We calculated elastic constant C44 and Poisson's ratio for 10 crystals of space group P3m1 with PW91 in SIESTA 5.4.2, and the results are collected in the table below. Keep in mind that the mean atomic mass is taken from the formula rather than calculated.

\begin{tabular}{lrrr}
\hline
crystal & mean atomic mass (u) & C44 (GPa) & Poisson's ratio \\
\hline
GaAlN2 & 31.2 & 96 & 0.246 \\
Mg3TeSeS & 51.9 & 13 & 0.335 \\
SiSn & 73.4 & 34 & 0.228 \\
Cd2SeS & 84.0 & 12 & 0.383 \\
GaAlSb2 & 85.1 & 22 & 0.250 \\
CdHgS2 & 94.3 & 14 & 0.380 \\
Cd3TeSeS & 96.0 & 13 & 0.371 \\
MgCdTe2 & 98.0 & 11 & 0.357 \\
HgCdSe2 & 117.7 & 11 & 0.381 \\
HgCdTe2 & 142.1 & 11 & 0.344 \\
\hline
\end{tabular}

Sorting by Poisson's ratio mostly sorts by elastic constant C44 in reverse: crystals with a higher Poisson's ratio generally show a lower elastic constant C44. CdHgS2 goes against this: its Poisson's ratio is higher than that of HgCdTe2 (0.380 against 0.344), yet its elastic constant C44 is higher (14 GPa against 11 GPa). Cd2SeS and MgCdTe2 do not follow the trend either. The Poisson's ratio of Cd2SeS is higher (0.383 versus 0.357), while its elastic constant C44 is higher (12 GPa versus 11 GPa for MgCdTe2).